# Calculated density of states near the Fermi level and mean nearest-neighbour distance for crystals that contain copper

Here you find calculated density of states near the Fermi level and mean nearest-neighbour distance for 14 crystals that contain copper. The method is LDA, and the program is VASP 6.6.1.

```json
[
  {"crystal": "Al2Cu (P4/mmm)", "DOS within 0.2 eV of the Fermi level (states/eV per atom)": 0.3, "mean nearest-neighbour distance (Å)": 2.470},
  {"crystal": "Ti3Co2Cu (P4/mmm)", "DOS within 0.2 eV of the Fermi level (states/eV per atom)": 1.1, "mean nearest-neighbour distance (Å)": 2.528},
  {"crystal": "CdCuO2 (P4/mmm)", "DOS within 0.2 eV of the Fermi level (states/eV per atom)": 0.2, "mean nearest-neighbour distance (Å)": 2.031},
  {"crystal": "MgCuAg (Imma)", "DOS within 0.2 eV of the Fermi level (states/eV per atom)": 0.4, "mean nearest-neighbour distance (Å)": 2.631},
  {"crystal": "Pr2CuO4 (I4/mmm)", "DOS within 0.2 eV of the Fermi level (states/eV per atom)": 2.4, "mean nearest-neighbour distance (Å)": 2.138},
  {"crystal": "Al3Cu3Pt2 (P-6m2)", "DOS within 0.2 eV of the Fermi level (states/eV per atom)": 0.4, "mean nearest-neighbour distance (Å)": 2.448},
  {"crystal": "Al2CoCu (P4/mmm)", "DOS within 0.2 eV of the Fermi level (states/eV per atom)": 0.5, "mean nearest-neighbour distance (Å)": 2.455},
  {"crystal": "Ti2VCu3 (P3m1)", "DOS within 0.2 eV of the Fermi level (states/eV per atom)": 0.9, "mean nearest-neighbour distance (Å)": 2.555},
  {"crystal": "Ta2CuRu (I4/mmm)", "DOS within 0.2 eV of the Fermi level (states/eV per atom)": 0.7, "mean nearest-neighbour distance (Å)": 2.729},
  {"crystal": "InCu7 (Fm-3m)", "DOS within 0.2 eV of the Fermi level (states/eV per atom)": 0.2, "mean nearest-neighbour distance (Å)": 2.578},
  {"crystal": "Al3Cu (Cu3Au type)", "DOS within 0.2 eV of the Fermi level (states/eV per atom)": 0.4, "mean nearest-neighbour distance (Å)": 2.731},
  {"crystal": "CuPtSn2 (P-3m1)", "DOS within 0.2 eV of the Fermi level (states/eV per atom)": 0.4, "mean nearest-neighbour distance (Å)": 2.636},
  {"crystal": "CuPd2Sn (Heusler)", "DOS within 0.2 eV of the Fermi level (states/eV per atom)": 0.4, "mean nearest-neighbour distance (Å)": 2.676},
  {"crystal": "NiCu (R-3m)", "DOS within 0.2 eV of the Fermi level (states/eV per atom)": 0.8, "mean nearest-neighbour distance (Å)": 2.445}
]
```

Mean nearest-neighbour distance and density of states near the Fermi level seem unrelated in this set of crystals. Neither follows the other in a clear way.